# Effective electron mass and band gap of crystals that contain nitrogen

The table below lists the effective electron mass and band gap of 7 crystals that contain nitrogen, calculated with LDA in Quantum ESPRESSO. The geometries used here come from an earlier relaxation with PBEsol. The mean atomic mass follows from the formula alone and is not computed.

```
crystal,mean atomic mass (u),electron mass (mₑ),band gap (eV)
Sr2ZnN2 (I4/mmm),54,0.3,0.778
AlIn2N3 (R3),50,0.1,0.632
AlGa2In3N6 (P31m),50,0.1,0.580
LaCN2Cl (P2_1/m),43,2.0,3.294
RbN3 (P4/mmm),32,0.6,3.592
SiGeN2O (P2_1),29,0.4,3.764
AlN (Pa-3),20,0.2,2.248
```

As a rule, though not without exception, a crystal with a larger effective electron mass also has a larger band gap. Compare LaCN2Cl and SiGeN2O: the effective electron mass is 2.0 mₑ for LaCN2Cl and 0.4 mₑ for SiGeN2O, so LaCN2Cl has the larger effective electron mass. Its band gap, however, is smaller: 3.294 eV against 3.764 eV.

Calculations with LDA usually yield band gaps that are smaller than measured.